### Longitudinal speed of sound, Young's modulus, Poisson's ratio and Debye temperature of crystals that contain platinum

For 21 crystals that contain platinum, the table gives the longitudinal speed of sound, Young's modulus, Poisson's ratio and Debye temperature as calculated in VASP at the LDA level.

```
crystal                longitudinal speed of sound (km/s)  Young's modulus (GPa)  Poisson's ratio  elastic Debye temperature (K)
PtSn2 (fluorite)                                      3.7                   77.5             0.39                          192.5
BaCaPt3O8 (R3m)                                       4.7                  102.9             0.37                          299.4
MgPtSb (half-Heusler)                                 4.1                  104.0             0.34                          250.0
Ca2Pt3O8 (R-3m)                                       5.0                  121.9             0.36                          341.1
Ni2PdPtSi2 (P3m1)                                     4.8                  140.4             0.36                          320.9
PtAs2 (C2/c)                                          4.3                  141.5             0.29                          291.6
ScPtSb (half-Heusler)                                 4.7                  158.2             0.30                          303.2
ZrPtGe (half-Heusler)                                 4.9                  175.1             0.33                          314.1
TiPtGe (half-Heusler)                                 5.1                  175.3             0.34                          328.4
Al5Ni2Cu2Pt (P3m1)                                    5.8                  177.3             0.30                          435.6
HfPtGe (half-Heusler)                                 4.5                  179.7             0.33                          284.2
HfPtSi (half-Heusler)                                 4.8                  192.9             0.33                          309.2
PdPt3Si4 (Pm)                                         5.1                  205.7             0.33                          355.8
InPt3 (Cu3Au type)                                    4.4                  214.6             0.35                          276.6
FeNi2Pt (Pmmm)                                        5.3                  246.6             0.33                          390.7
LiPt7 (Fm-3m)                                         4.5                  267.9             0.34                          309.0
NiPt3 (Cu3Au type)                                    4.7                  271.4             0.34                          318.1
PtIrSi2 (Pmn2_1)                                      5.4                  281.4             0.30                          397.8
FeNiPt2 (P4/mmm)                                      5.0                  288.7             0.32                          369.0
FeCoNiPt (P4mm)                                       5.6                  307.4             0.30                          440.2
Be5Pt (F-43m)                                         7.3                  400.3             0.14                          759.8
```

The Debye temperature is highest for Be5Pt, at 759.8 K, and lowest for PtSn2, at 192.5 K. Crystals with a higher Debye temperature mostly have a higher longitudinal speed of sound as well. LiPt7 and BaCaPt3O8 go against this tendency. LiPt7 has the higher Debye temperature (309.0 K against 299.4 K), yet its longitudinal speed of sound is lower: 4.5 km/s against 4.7 km/s. The Debye temperature decreases at every step of the series TiPtGe 328.4 K, ZrPtGe 314.1 K, HfPtGe 284.2 K, where only one element changes down a group.